### Crystals that contain molybdenum: elastic constant C13, elastic constant C12 and density from calculations

What you see in the table are the elastic constant C13, elastic constant C12 and density of 6 crystals that contain molybdenum, calculated with PBEsol using Quantum ESPRESSO.

\begin{tabular}{lrrrr}
\hline
crystal & structure & C13 (GPa) & C12 (GPa) & density (g/cm³) \\
\hline
TaNbMo2 & P4/mmm & 155 & 157.56 & 11.9 \\
Nb3MoN4 & P-6m2 & 202 & 231.27 & 8.7 \\
PtWMo2 & P4/mmm & 251 & 250.97 & 15.6 \\
TaMoN & P4/nmm & 186 & 229.24 & 13.3 \\
ZrMoCN & P4/mmm & 110 & 268.91 & 8.0 \\
BeMoO4 & I-4 & 70 & 50.49 & 2.4 \\
\hline
\end{tabular}

The density and the elastic constant C13 mostly go up together here. Where the density is higher, the elastic constant C13 is usually higher too. One pair that breaks the pattern is TaNbMo2 and Nb3MoN4. The density of TaNbMo2 is 11.9 g/cm³ and that of Nb3MoN4 is 8.7 g/cm³, yet the elastic constant C13 of TaNbMo2, 155 GPa, is lower than the 202 GPa of Nb3MoN4. The density spans from 2.4 g/cm³ for BeMoO4 up to 15.6 g/cm³ for PtWMo2.